**Computed band gaps of selected crystals of space group P2 that contain oxygen**

This table holds calculated band gaps for 10 crystals of space group P2 that contain oxygen. The calculations were done in VASP 6.6.1 at the SCAN level. We took the crystal structures from an earlier relaxation with r2SCAN. Unlike the other columns, the mean atomic mass is taken from the formula, not from the calculations.

| crystal | mean atomic mass (u) | band gap (eV) |
|---|---|---|
| ZrHf2SiO8 | 50 | 4.2 |
| LuYTa2O8 | 63 | 4.5 |
| AlInAg2W4O16 | 56 | 2.3 |
| HfSiGeO6 | 42 | 5.0 |
| HfSiO4 | 45 | 5.1 |
| Y2TaNbO8 | 48 | 4.0 |
| ZrHf2TiO8 | 52 | 3.4 |
| Sc2TaNbO8 | 41 | 4.1 |
| ZrTi3O8 | 30 | 3.2 |
| ZrHf2GeO8 | 54 | 4.3 |

The largest band gap in the table belongs to HfSiO4, at 5.1 eV. The smallest belongs to AlInAg2W4O16, at 2.3 eV. Knowing the mean atomic mass of a crystal in this table tells little about its band gap.